**Table of band gap and mean nearest-neighbour distance for sheets that contain tellurium**

Calculations with PBE in Quantum ESPRESSO 7.5 yield the band gap and mean nearest-neighbour distance of 13 sheets that contain tellurium, which the table collects.

| crystal | band gap (eV) | mean nearest-neighbour distance (Å) |
|---|---|---|
| GaBiTeSe2 | 0.295 | 2.786 |
| Zr4TeSe4S3 | 0.438 | 2.639 |
| Ga2TeSe2 | 0.000 | 2.621 |
| ZrHfTe2Se2 | 0.000 | 2.765 |
| Cr2Si2TeS5 | 1.003 | 2.255 |
| TaMoTe4 | 0.000 | 2.761 |
| MnSb2Te2Se2 | 0.456 | 2.843 |
| SnTe2 | 0.000 | 2.975 |
| Ga6TeSe2S3 | 1.803 | 2.450 |
| PbSb2Te4 | 0.756 | 3.110 |
| HfMoTe2Se2 | 0.000 | 2.671 |
| MnBiSbTe4 | 0.569 | 2.979 |
| HfSnTe2Se2 | 0.000 | 2.770 |

Of the crystals in the table, PbSb2Te4 has the largest mean nearest-neighbour distance, 3.110 Å, and Cr2Si2TeS5 the smallest mean nearest-neighbour distance, 2.255 Å. The mean nearest-neighbour distance does not follow the band gap in any recognisable way within this table.